Mean nearest-neighbour distance, electron affinity and band gap of films with (110) faces that contain oxygen: Calculated Values

For 10 films with (110) faces that contain oxygen, the mean nearest-neighbour distance, electron affinity and band gap were calculated with PBE using the unnamed plane-wave code, and the table gives the results.

\begin{tabular}{lrrrrr}
\hline
crystal & crystal structure & film & mean nearest-neighbour distance (Å) & electron affinity (eV) & band gap (eV) \\
\hline
GeO2(110) & rutile & 6.3 Å & 1.84 & 6.284 & 1.75 \\
HfSnO4(110) & I4\_1/amd & 9.6 Å & 2.00 & 5.242 & 1.91 \\
LuVO4(110) & I4\_1/amd & 10.0 Å & 1.80 & 4.922 & 2.67 \\
SiGeO4(110) & C222\_1 & 10.2 Å & 1.67 & 4.373 & 3.97 \\
Mg2As2O7(110) & C2/m & 5.2 Å & 1.76 & 4.361 & 3.26 \\
ZnO(110) & zinc blende & 4.9 Å & 1.91 & 4.344 & 1.51 \\
HfO2(110) & P4\_2/mnm & 10.4 Å & 2.03 & 4.165 & 2.74 \\
HfSiO4(110) & I4\_1/amd & 4.7 Å & 1.74 & 3.879 & 3.94 \\
MgZn2O3(110) & Cmc2\_1 & 9.7 Å & 1.93 & 3.843 & 1.85 \\
SiO2(110) & C222\_1 & 4.4 Å & 1.64 & 2.900 & 5.42 \\
\hline
\end{tabular}

The largest band gap in the table belongs to SiO2(110), at 5.42 eV, and the smallest to ZnO(110), at 1.51 eV. Crystals with a larger mean nearest-neighbour distance mostly have a smaller band gap. HfO2(110) and GeO2(110) run against this tendency: HfO2(110) has the larger mean nearest-neighbour distance (2.03 Å against 1.84 Å), yet its band gap is larger, 2.74 eV against 1.75 eV. The 3 crystals that contain silicon have a mean band gap of 4.44 eV, the others one of 2.24 eV.